For 10 crystals of space group P-4m2 I have computed the lattice parameter a, density and band gap with LDA, using the unnamed code. The results are collected in the table below.

```
crystal      a (Å)  density (g/cm³)  band gap (eV)
TlCuSnN2      3.77            8.092           0.00
La2Co3AuSi4   4.01            7.909           0.00
V3Fe3Co2      3.96            8.320           0.00
Zr3HfSe8      4.55            6.626           0.20
GaAlSb2       4.30            5.029           0.41
ZrHfS4        4.32            5.664           0.57
Hf3GeO8       3.48            9.761           1.24
AlInP2        3.98            3.806           1.45
Hf3TiO8       3.49            9.533           2.34
ZrHf3O8       3.54            9.784           4.26
```

There is a tendency, though not a strict one, for the lattice parameter a to decrease as the density increases. Consider Zr3HfSe8 and AlInP2. The density is 6.626 g/cm³ for Zr3HfSe8 and 3.806 g/cm³ for AlInP2, so Zr3HfSe8 has the higher density. Its lattice parameter a, however, is larger: 4.55 Å, as against 3.98 Å. The highest density in the table belongs to ZrHf3O8 and the lowest to AlInP2.